Computed electron affinity and minimum direct gap for films that contain arsenic

I ran LDA calculations in Quantum ESPRESSO for 11 films that contain arsenic, and the table below gives the electron affinity and minimum direct gap that came out of them. The crystal structures themselves had been relaxed beforehand with PBEsol.

| crystal | crystal structure | film | electron affinity (eV) | minimum direct gap (eV) |
|---|---|---|---|---|
| Ga3SbAs2(10-10) | – | 10 Å, Sb at the surface | 4.182 | 0.269 |
| GaIn4As4P(100) | I-4m2 | 8.4 Å | 4.323 | 0.780 |
| In2AsP(110) | – | 9 Å, P at the surface | 4.484 | 0.792 |
| AlBAsN(11-20) | R3m | 9.8 Å | 4.253 | 0.869 |
| GaAs(10-10) | – | 10 Å, As at the surface | 4.248 | 0.877 |
| Al2Ga4Sb3As3(11-20) | – | 8 Å, Sb at the surface | 4.272 | 0.903 |
| Ga3As2P(10-10) | – | 10 Å, P at the surface | 4.400 | 1.000 |
| AlGa4As4P(100) | I-4m2 | 8.0 Å | 4.340 | 1.192 |
| Al5SbAs4(11-20) | R3m | 8.2 Å | 4.488 | 1.205 |
| AlGa2As3(11-20) | – | 8 Å, As at the surface | 4.335 | 1.325 |
| Al5As3P2(100) | I-4m2 | 4.0 Å | 3.983 | 2.024 |

Of all the crystals in the table, Al5SbAs4(11-20) has the largest electron affinity, at 4.488 eV, while Al5As3P2(100) has the smallest, at 3.983 eV. In this set of crystals, knowing the minimum direct gap tells you little about the electron affinity.